Below are band gap, work function and layer spacing for 6 sheets that contain bismuth. All numbers come from PBE+D3(BJ) calculations run in VASP.

```
crystal                       form  band gap (eV)  work function (eV)  layer spacing (Å)
Bi3N4        turned 180°, N over N            0.0                 6.3            13.4877
Sc2Bi2As3I3               2 layers            0.0                 5.0             9.6456
NbBiCl                    3 layers            0.0                 3.7             7.5260
PdBi2                     2 layers            0.0                 3.8             6.4975
Cu3Bi2                    2 layers            0.0                 4.1             7.2258
Bi3Se4                    2 layers            0.0                 4.6            12.4748
```

Between PdBi2 (6.4975 Å) and Bi3N4 (13.4877 Å) lies the whole spread of layer spacing in this table. The work function mostly follows the layer spacing: the larger the one, the larger the other, with some exceptions. Not every pair fits. NbBiCl has 7.5260 Å for the layer spacing and PdBi2 has 6.4975 Å, but the work function of NbBiCl (3.7 eV) is smaller than that of PdBi2 (3.8 eV).